Below are 6 crystals of two elements with their maximum zone-centre phonon frequency without LO shift, basal-plane thermal expansion coefficient at 300 K, elastic constant C44 and Poisson's ratio. The values come from PBEsol calculations in VASP.

```
crystal  structure  max. phonon at Γ, no LO shift (cm⁻¹)  basal-plane thermal expansion coefficient at 300 K (×10⁻⁶/K)  C44 (GPa)  Poisson's ratio
SiO2      P4_12_12                                  1184                                                            22       71.0          -0.2359
YZn5        P6/mmm                                   251                                                            16       67.8           0.2411
K3Sb      P6_3/mmc                                   132                                                            31        4.9           0.2768
Mg3As2       P-3m1                                   284                                                            15       27.1           0.3021
HfO2      P4_2/nmc                                   674                                                             9       30.2           0.3330
YAu2        I4/mmm                                   173                                                            15       39.0           0.3351
```

Where the basal-plane thermal expansion coefficient at 300 K is larger, the Poisson's ratio is mostly lower. The tendency does not hold for K3Sb and SiO2. Although K3Sb has the larger basal-plane thermal expansion coefficient at 300 K of the two (31 ×10⁻⁶/K, 22 ×10⁻⁶/K), its Poisson's ratio of 0.2768 is higher than the -0.2359 of SiO2. The Poisson's ratio ranges from -0.2359 for SiO2 to 0.3351 for YAu2.